### The density, lattice parameter a and formation energy of crystals of space group P4/mmm that contain mercury

Calculations with LDA in GPAW give the density, lattice parameter a and formation energy of the 6 crystals of space group P4/mmm that contain mercury listed in the table below.

\begin{tabular}{lrrr}
\hline
crystal & density (g/cm³) & a (Å) & formation energy (eV/atom) \\
\hline
Hg2Ir & 16.061 & 4.5842 & 0.149 \\
NiCu2Hg & 12.609 & 3.6757 & 0.061 \\
InHgS & 7.437 & 3.6674 & 0.060 \\
Hg2Pt & 15.554 & 4.6764 & -0.137 \\
Hg2Pd & 13.443 & 4.6115 & -0.212 \\
HgSnS2 & 7.529 & 3.9125 & -0.381 \\
\hline
\end{tabular}

The largest lattice parameter a in the table belongs to Hg2Pt (4.6764 Å), the smallest to InHgS (3.6674 Å). Crystals with a higher density tend to have a larger lattice parameter a as well, though the rule is not without exceptions. Compare Hg2Ir with Hg2Pt. The density is 16.061 g/cm³ for Hg2Ir and 15.554 g/cm³ for Hg2Pt, so that of Hg2Ir is higher. Even so, the lattice parameter a of Hg2Ir, 4.5842 Å, is smaller than that of Hg2Pt, 4.6764 Å.